The table below lists 9 point defects in crystals that contain germanium. For each crystal it gives the maximum shift of a host atom and outward shift of the neighbours. All values were calculated with MACE-MPA-0 in MACE.

```json
[
  {"crystal": "Si4GePb", "crystal structure": "P3m1", "defect": "Si vacancy (site 2 of 4), cell of 23 atoms", "max. shift of a host atom (Å)": 2.108, "mean outward shift of neighbours (Å)": -0.581},
  {"crystal": "Ge9Sn", "crystal structure": "Cm", "defect": "Ge vacancy (site 7 of 9), cell of 29 atoms", "max. shift of a host atom (Å)": 1.866, "mean outward shift of neighbours (Å)": -0.499},
  {"crystal": "Si3Ge7", "crystal structure": "R3m", "defect": "Ge vacancy (site 6 of 7), cell of 29 atoms", "max. shift of a host atom (Å)": 0.307, "mean outward shift of neighbours (Å)": -0.302},
  {"crystal": "SiGe", "crystal structure": "Cm", "defect": "Si vacancy (site 6 of 6), cell of 35 atoms", "max. shift of a host atom (Å)": 0.315, "mean outward shift of neighbours (Å)": -0.277},
  {"crystal": "Ge3Sn3N8", "crystal structure": "R3", "defect": "Ge-on-Sn antisite, cell of 28 atoms", "max. shift of a host atom (Å)": 0.201, "mean outward shift of neighbours (Å)": -0.175},
  {"crystal": "ZnGeN2", "crystal structure": "R3m", "defect": "Ge-on-Zn antisite, cell of 28 atoms", "max. shift of a host atom (Å)": 0.188, "mean outward shift of neighbours (Å)": -0.132},
  {"crystal": "TiGeO4", "crystal structure": "Cmmm", "defect": "Ge-on-Ti antisite, cell of 24 atoms", "max. shift of a host atom (Å)": 0.044, "mean outward shift of neighbours (Å)": -0.031},
  {"crystal": "Si3GeO8", "crystal structure": "P1", "defect": "Ge-on-Si antisite (site 2 of 3), cell of 24 atoms", "max. shift of a host atom (Å)": 0.464, "mean outward shift of neighbours (Å)": 0.097},
  {"crystal": "Be2SiGeAs4", "crystal structure": "I-4", "defect": "Si-on-Be antisite (site 2 of 2), cell of 40 atoms", "max. shift of a host atom (Å)": 0.131, "mean outward shift of neighbours (Å)": 0.129}
]
```

Let us start with the outward shift of the neighbours. The Si-on-Be antisite in Be2SiGeAs4 has the largest outward shift of the neighbours in the table, at 0.129 Å. The Si vacancy in Si4GePb has the smallest, at -0.581 Å. A pattern appears when we sort by maximum shift of a host atom. As the maximum shift of a host atom becomes larger, the outward shift of the neighbours mostly becomes smaller. Some crystals may break the pattern. Not every crystal follows this trend. Compare the Ge-on-Si antisite in Si3GeO8 with the Ge-on-Sn antisite in Ge3Sn3N8. The Ge-on-Si antisite in Si3GeO8 has the larger maximum shift of a host atom of the two, 0.464 Å against 0.201 Å. Yet its outward shift of the neighbours is larger, 0.097 Å against -0.175 Å.